Calculated density, Fermi velocity, volume per atom and lattice parameter c of crystals of space group P4mm that contain palladium

The table lists the density, Fermi velocity, volume per atom and lattice parameter c of 7 crystals of space group P4mm that contain palladium, calculated with PBE in CP2K 2026.2.

| crystal | density (g/cm³) | mean Fermi velocity (×10⁵ m/s) | volume per atom (Å³) | c (Å) |
|---|---|---|---|---|
| AlGaPdPt | 11.00 | 7.659 | 15.03 | 6.3515 |
| AlGaNiPd | 8.00 | 7.587 | 13.58 | 6.1242 |
| AlGaCoPd | 8.15 | 6.716 | 13.34 | 6.0225 |
| AlGaFePd | 8.11 | 5.212 | 13.26 | 5.9809 |
| PdPtGe2 | 11.26 | 8.911 | 16.47 | 5.1793 |
| Pd2SiGe | 8.38 | 7.352 | 15.53 | 5.1343 |
| NiPdSiGe | 7.84 | 6.133 | 14.08 | 5.0052 |

The Fermi velocity ranges from 5.212 ×10⁵ m/s for AlGaFePd to 8.911 ×10⁵ m/s for PdPtGe2. A tendency is seen for the Fermi velocity to be higher where the volume per atom is larger. An exception to this tendency is Pd2SiGe: its volume per atom is larger than that of AlGaPdPt (15.53 Å³ against 15.03 Å³), yet its Fermi velocity is lower (7.352 ×10⁵ m/s against 7.659 ×10⁵ m/s). AlGaCoPd and AlGaFePd have nearly the same volume per atom (13.34 Å³ and 13.26 Å³), but clearly different values of the Fermi velocity (6.716 ×10⁵ m/s and 5.212 ×10⁵ m/s).